This table covers 12 crystals of space group R3m. Their minimum direct gaps were calculated in Quantum ESPRESSO at the PBEsol level. Mean atomic mass is set by the formula alone and is not a calculated quantity.

```
crystal	mean atomic mass (u)	minimum direct gap (eV)
GePb4TeSe4	134.5	0.243
Ge4SnTe4Se	99.9	0.398
AlHgAsSe	95.4	0.186
SrZnTeSe	89.9	1.193
Zn3BeTe4	89.4	1.610
BaHfN2	86.0	2.281
YInSeO	74.7	1.964
GaIn3P4	67.3	0.485
MgScGa3CdO8	37.1	2.423
Mg4CdS5	37.0	2.244
RbO3F	30.5	2.388
Al2CS	24.5	1.692
```

- Of all entries, MgScGa3CdO8 has the largest minimum direct gap, at 2.423 eV, and AlHgAsSe the smallest, at 0.186 eV.
- On the whole, entries whose minimum direct gap is larger show a lower mean atomic mass.
- Compare BaHfN2 and Al2CS: BaHfN2 has the larger minimum direct gap, 2.281 eV against 1.692 eV, yet its mean atomic mass of 86.0 u is higher than the 24.5 u found for Al2CS.
- Compare BaHfN2 and Mg4CdS5. Their minimum direct gaps are close, 2.281 eV and 2.244 eV, yet their mean atomic masses are 86.0 u and 37.0 u.
- For the 3 crystals that contain oxygen, the mean minimum direct gap is 2.258 eV, compared with 1.148 eV for all other entries.